## Table of static permittivity, electronic permittivity and maximum zone-centre phonon frequency without LO shift for crystals of three elements

The table below lists the static permittivity, electronic permittivity and maximum zone-centre phonon frequency without LO shift of 10 crystals of three elements, calculated with PBE in Quantum ESPRESSO.

```json
[
  {"crystal": "AlPO4", "structure": "I-4", "static relative permittivity": 3.85, "electronic relative permittivity": 2.155, "max. phonon at Γ, no LO shift (cm⁻¹)": 1078.7},
  {"crystal": "Na2MoO4", "structure": "spinel", "static relative permittivity": 6.69, "electronic relative permittivity": 2.861, "max. phonon at Γ, no LO shift (cm⁻¹)": 874.6},
  {"crystal": "TaCu3Se4", "structure": "P-43m", "static relative permittivity": 7.25, "electronic relative permittivity": 7.003, "max. phonon at Γ, no LO shift (cm⁻¹)": 270.5},
  {"crystal": "MgZnO2", "structure": "R3m", "static relative permittivity": 7.96, "electronic relative permittivity": 3.851, "max. phonon at Γ, no LO shift (cm⁻¹)": 527.6},
  {"crystal": "MgZn3Te4", "structure": "Pmm2", "static relative permittivity": 10.89, "electronic relative permittivity": 8.045, "max. phonon at Γ, no LO shift (cm⁻¹)": 261.5},
  {"crystal": "Al2CdS4", "structure": "spinel", "static relative permittivity": 11.65, "electronic relative permittivity": 6.392, "max. phonon at Γ, no LO shift (cm⁻¹)": 413.3},
  {"crystal": "Sr3PbF8", "structure": "Pm-3m", "static relative permittivity": 11.80, "electronic relative permittivity": 2.472, "max. phonon at Γ, no LO shift (cm⁻¹)": 338.6},
  {"crystal": "Li8ZrO6", "structure": "R-3", "static relative permittivity": 14.97, "electronic relative permittivity": 3.408, "max. phonon at Γ, no LO shift (cm⁻¹)": 649.0},
  {"crystal": "MgZnO2", "structure": "C2/m", "static relative permittivity": 18.68, "electronic relative permittivity": 4.233, "max. phonon at Γ, no LO shift (cm⁻¹)": 519.4},
  {"crystal": "Al2GaN3", "structure": "Immm", "static relative permittivity": 28.55, "electronic relative permittivity": 6.057, "max. phonon at Γ, no LO shift (cm⁻¹)": 630.9}
]
```

At one end of the maximum zone-centre phonon frequency without LO shift range stands AlPO4 with 1078.7 cm⁻¹. At the other end stands MgZn3Te4 with 261.5 cm⁻¹. As a rule, though not without exception, a crystal with a higher electronic permittivity has a lower maximum zone-centre phonon frequency without LO shift. Compare Al2GaN3 and Sr3PbF8: the electronic permittivity is 6.057 for Al2GaN3 and 2.472 for Sr3PbF8, so Al2GaN3 has the higher electronic permittivity. Its maximum zone-centre phonon frequency without LO shift, however, is higher: 630.9 cm⁻¹ against 338.6 cm⁻¹. The 5 crystals that contain oxygen have a mean maximum zone-centre phonon frequency without LO shift of 729.9 cm⁻¹. The others have a mean of 383.0 cm⁻¹.